Here we look at 10 crystals of space group Imma. Their shear modulus, longitudinal speed of sound and lattice parameter a, given in the table, come from calculations with MACE-MPA-0+D3(BJ) carried out in MACE.

```
crystal     shear modulus (GPa)  longitudinal speed of sound (km/s)   a (Å)
ScZnAlO4                  80.98                               8.093  5.8792
ZnAlGaO4                  85.22                               7.519  5.8069
Si2PbN4                  128.57                               7.489  5.8778
ScInN2                   119.47                               7.327  6.4917
ScZnGaO4                  70.67                               7.250  6.0321
ZnAlInO4                  74.64                               6.862  5.9509
KNbWO6                    74.59                               6.452  7.3802
Ca3SiS                    17.54                               5.334  7.1548
ZrSnS4                    24.80                               4.548  7.2039
Y2Cu2SeSO2                33.80                               4.533  5.4292
```

The longitudinal speed of sound is highest for ScZnAlO4, at 8.093 km/s, and lowest for Y2Cu2SeSO2, at 4.533 km/s. Broadly speaking, the crystals with a higher longitudinal speed of sound are also those with a higher shear modulus, though the link is a tendency rather than a rule. One exception is ScZnAlO4 compared with Si2PbN4. Its longitudinal speed of sound of 8.093 km/s exceeds the 7.489 km/s of Si2PbN4, while its shear modulus of 80.98 GPa is lower than the 128.57 GPa of Si2PbN4. The 3 crystals that contain sulfur have a mean longitudinal speed of sound of 4.805 km/s, while the others average 7.285 km/s. The crystals ScInN2 and ScZnGaO4 have nearly the same longitudinal speed of sound, 7.327 km/s and 7.250 km/s, yet their shear modulus differs clearly: 119.47 GPa against 70.67 GPa.